For 10 films that contain antimony, the table gives the surface energy, electron affinity and ionisation energy calculated with PBE in the unnamed code.

| crystal | crystal structure | film | surface energy (J/m²) | electron affinity (eV) | ionisation energy (eV) |
|---|---|---|---|---|---|
| Li2TaSbO6(11-20) | R-3 | 7.8 Å | 1.292 | 5.025 | 7.156 |
| LiSbSe2(010) | P2_1/m | 8.6 Å | 0.131 | 4.532 | 5.074 |
| Ga3InSb4(11-20) | R3m | 6.7 Å | 0.409 | 4.447 | 4.601 |
| BiSbSe3(100) | Pnma | 17.4 Å | 0.037 | 4.381 | 5.322 |
| AlBSb2(11-20) | R3m | 8.1 Å | 0.428 | 4.326 | 4.727 |
| Al3InSb2P2(010) | Cm | 10.6 Å | 0.555 | 4.285 | 5.141 |
| Al4SbAsP2(11-20) | R3m | 8.1 Å | 0.621 | 4.221 | 5.166 |
| ZnCdSb4(110) | F222 | 4.6 Å | 0.302 | 3.850 | 4.104 |
| Y2Ni2BiSb(11-20) | R3m | 9.1 Å | 1.154 | 3.431 | 3.527 |
| Ba3SbN(11-20) | P6_3/mmc | 7.6 Å | 0.422 | 2.054 | 2.425 |

Across the table, knowing the surface energy of a crystal says little about its electron affinity. With almost equal surface energy (0.428 J/m² for AlBSb2(11-20), 0.422 J/m² for Ba3SbN(11-20)), the two still differ clearly in electron affinity: 4.326 eV and 2.054 eV. The highest surface energy in the table belongs to Li2TaSbO6(11-20) (1.292 J/m²), the lowest to BiSbSe3(100) (0.037 J/m²).